Listed below are 7 crystals that contain magnesium together with their Fermi velocities. The values come from LDA calculations performed in CP2K. All calculations start from structures relaxed with PBEsol. Of the quantities listed, the mean atomic mass is the one determined by the formula and not by the calculations.

| crystal | mean atomic mass (u) | mean Fermi velocity (×10⁵ m/s) |
|---|---|---|
| MgCuSn (half-Heusler) | 69 | 10.65 |
| MgAg3 (Cu3Au type) | 87 | 13.01 |
| MgCoO2 (P4/mmm) | 29 | 2.77 |
| MgMnO2 (P4/mmm) | 28 | 3.50 |
| MgFeO2 (P4/mmm) | 28 | 4.08 |
| MgScGe2 (Amm2) | 54 | 4.28 |
| MgIn (P4/mmm) | 70 | 13.28 |

Taken as a whole, the entries with a higher mean atomic mass also show a higher Fermi velocity in most cases. A case that does not fit is the comparison of MgCoO2 (mean atomic mass 29 u, Fermi velocity 2.77 ×10⁵ m/s) with MgFeO2 (mean atomic mass 28 u, Fermi velocity 4.08 ×10⁵ m/s), where the higher mean atomic mass is accompanied by a lower Fermi velocity.

The 3 crystals that contain oxygen have a mean Fermi velocity of 3.45 ×10⁵ m/s, compared with 10.30 ×10⁵ m/s for the others. The Fermi velocity is highest for MgIn and lowest for MgCoO2, with values of 13.28 ×10⁵ m/s and 2.77 ×10⁵ m/s respectively.